Values of band gaps in a set of crystals that contain iodine

We calculated the band gaps of 6 crystals that contain iodine with r2SCAN, using Quantum ESPRESSO, and list them in the following table. All calculations used structures relaxed beforehand with PBE. The listed mean atomic mass derives from composition alone, not from the calculations.

```
crystal          mean atomic mass (u)  band gap (eV)
Ni2PI (Cm)                       68.8           0.00
K2IBr (P4/mmm)                   71.2           3.76
Cs2IBr (P4/mmm)                 118.2           4.28
CsCdIF2 (Pmmm)                   82.0           2.65
Rb2IBr (P4/mmm)                  94.4           3.87
Cs5RbI6 (P2/m)                  126.0           4.25
```

- Crystals with a larger band gap tend to have a higher mean atomic mass as well.
- The trend does not hold for K2IBr and CsCdIF2, among others: K2IBr has the larger band gap of the two (3.76 eV against 2.65 eV) but a lower mean atomic mass (71.2 u against 82.0 u).
- Replacing one element by the next member down its group raises the band gap each time (K2IBr 3.76 eV, Rb2IBr 3.87 eV, Cs2IBr 4.28 eV).
- The largest band gap in the table belongs to Cs2IBr (4.28 eV), the smallest band gap to Ni2PI (0.00 eV).